### Table of density and maximum atomic spin moment for crystals that contain zinc

Here we collect calculated density and maximum atomic spin moment for 8 crystals that contain zinc. The calculations used PBE and were run in VASP 6.6.1.

| crystal | structure | density (g/cm³) | max. spin moment of an atom (μB) |
|---|---|---|---|
| EuZn2As2 | P-3m1 | 6.52 | 6.6 |
| Mn2ZnNi | P4/mmm | 7.38 | 3.4 |
| Sr3ZnFe2O6 | P4/mmm | 5.33 | 3.0 |
| CaZnCr4S8 | F-43m | 3.46 | 2.9 |
| Zn2CoMo | P4/mmm | 8.67 | 1.5 |
| Mn3ZnN | Pm-3m | 7.49 | 1.4 |
| ZnFe2Se4 | spinel | 6.10 | 1.0 |
| Mg2ZnCdCu2O6 | Cm | 4.87 | 0.6 |

Looking at the density column, the largest value is 8.67 g/cm³ for Zn2CoMo and the smallest is 3.46 g/cm³ for CaZnCr4S8. For this set of crystals, the maximum atomic spin moment does not follow the density in any obvious way. PBE usually gives volumes slightly larger than measured, and so densities slightly too low.